The table below lists the formation energy, mean nearest-neighbour distance, density and bulk modulus of 8 crystals of space group P3m1, all calculated with PBEsol in the unnamed code. Some of these crystals exist only on paper, and calculations like these do not show which of them can be made.

```
crystal      formation energy (eV/atom)  mean nearest-neighbour distance (Å)  density (g/cm³)  bulk modulus (GPa)
ZnCd5Te4Se2                     −0.4265                               2.6890             5.78                45.1
MgHg5Te3Se3                     −0.3026                               2.6923             7.29                44.1
Zn6TeSeS4                       −0.6869                               2.3509             4.77                69.2
HfWCN                           −0.7011                               2.2024            14.65               310.2
Al3Sb2P                         −0.2026                               2.5237             3.78                61.0
In2SbAs                         −0.1100                               2.6869             5.65                47.9
ZrHf3Al2C2                      −0.7281                               2.4371             8.89               140.5
Cd4Hg2Se5S                      −0.4543                               2.6117             6.37                53.1
```

Of all the entries, HfWCN reaches the highest bulk modulus and MgHg5Te3Se3 the lowest bulk modulus, at 310.2 GPa and 44.1 GPa respectively. In most cases, a crystal with a higher bulk modulus has a smaller mean nearest-neighbour distance. Against this trend, ZrHf3Al2C2 has a higher bulk modulus than Zn6TeSeS4 (140.5 GPa and 69.2 GPa), but a mean nearest-neighbour distance that is larger, 2.4371 Å as opposed to 2.3509 Å. A mean bulk modulus of 52.9 GPa is found for the 4 crystals that contain selenium, compared with 139.9 GPa for the others.